### Calculated mean nearest-neighbour distance and surface energy for films with (100) faces

Using UPET 0.3.1 with PET-OMAD-S, the mean nearest-neighbour distance and surface energy were calculated for 18 films with (100) faces, and the results are collected in the table below.

\begin{tabular}{lrrrr}
\hline
crystal & crystal structure & film & mean nearest-neighbour distance (Å) & surface energy (J/m²) \\
\hline
IrRu3(100) & Imm2 & 6.7 Å & 2.5742 & 3.6 \\
OsB2(100) & Pmmn & 8.6 Å & 1.8878 & 2.7 \\
Nb2AsP(100) & Pmm2 & 5.1 Å & 2.4937 & 2.5 \\
ZrAl3(100) & I4/mmm & 8.0 Å & 2.7976 & 1.7 \\
RuWO4(100) & Cmmm & 10.2 Å & 1.9163 & 1.6 \\
AgIrSi2(100) & Pmn2\_1 & 5.4 Å & 2.3731 & 1.5 \\
Al2Cu(100) & I4/mcm & 5.9 Å & 2.4763 & 1.4 \\
Pt4SiGe(100) & C2/m & 10.0 Å & 2.4043 & 1.4 \\
RuTeSe(100) & Pmn2\_1 & 5.9 Å & 2.4242 & 1.2 \\
SiGeO4(100) & P-42\_1m & 8.6 Å & 1.7688 & 1.1 \\
Si2Ge2SnC(100) & I-4m2 & 5.5 Å & 2.2149 & 0.8 \\
Ga2In3P5(100) & I-4m2 & 8.0 Å & 2.4336 & 0.7 \\
AlBP2(100) & C2/m & 5.9 Å & 2.0020 & 0.7 \\
AlGa4As5(100) & Imm2 & 6.0 Å & 2.4454 & 0.7 \\
AlGaInSb3(100) & Imm2 & 6.6 Å & 2.6862 & 0.5 \\
Cd2SeS(100) & Pmn2\_1 & 4.2 Å & 2.4804 & 0.3 \\
ZnTl2GeSe4(100) & I-42m & 11.9 Å & 2.5995 & 0.2 \\
CdHg2Se2S(100) & Cmc2\_1 & 12.8 Å & 2.5542 & 0.2 \\
\hline
\end{tabular}

Of the crystals in the table, ZrAl3(100) has the largest mean nearest-neighbour distance, at 2.7976 Å, and SiGeO4(100) has the smallest mean nearest-neighbour distance, at 1.7688 Å. Knowing the mean nearest-neighbour distance of a crystal here does not say much about its surface energy. With 2.5742 Å and 2.5995 Å, IrRu3(100) and ZnTl2GeSe4(100) are very close in mean nearest-neighbour distance. Their surface energy, however, is 3.6 J/m² for IrRu3(100) and 0.2 J/m² for ZnTl2GeSe4(100).